**Point defects in crystals that contain aluminium: change in volume per atom, maximum gap near the Fermi level and distance to the site's neighbours**

The table lists the change in volume per atom, maximum gap near the Fermi level and distance to the site's neighbours of 6 point defects in crystals that contain aluminium, calculated with MS2 in GPAW.

<table>
<tr><th>crystal</th><th>crystal structure</th><th>defect</th><th>change in volume (%)</th><th>max. gap near the Fermi level (eV)</th><th>mean distance to neighbours (Å)</th></tr>
<tr><td>GaAlN2</td><td>P-4m2</td><td>25% O</td><td>2.445</td><td>1.6</td><td>1.9486</td></tr>
<tr><td>AlN</td><td>wurtzite</td><td>25% Zn</td><td>2.933</td><td>3.1</td><td>1.9836</td></tr>
<tr><td>Al2GaN3</td><td>P3m1</td><td>As-doped, cell of 24 atoms</td><td>7.332</td><td>0.8</td><td>2.2340</td></tr>
<tr><td>Al3Ga3InP7</td><td>Cm</td><td>16.7% Ge</td><td>−0.059</td><td>1.5</td><td>2.3815</td></tr>
<tr><td>Al3GaP2N2</td><td>Pm</td><td>Sb-doped, cell of 32 atoms</td><td>2.170</td><td>0.5</td><td>2.5225</td></tr>
<tr><td>Al2Ru</td><td>Fddd</td><td>25% Si</td><td>−1.882</td><td>0.5</td><td>2.6315</td></tr>
</table>

No crystal in the table exceeds the change in volume per atom of As-doped Al2GaN3, which is 7.332 %, and none falls below that of Al2Ru with 25% Si, which is −1.882 %. In most of the table, where the distance to the site's neighbours is larger, the change in volume per atom is smaller. The tendency does not hold for As-doped Al2GaN3 and GaAlN2 with 25% O. The distance to the site's neighbours of As-doped Al2GaN3, 2.2340 Å, is larger than that of GaAlN2 with 25% O, 1.9486 Å, but its change in volume per atom, 7.332 %, is larger than the 2.445 % of GaAlN2 with 25% O.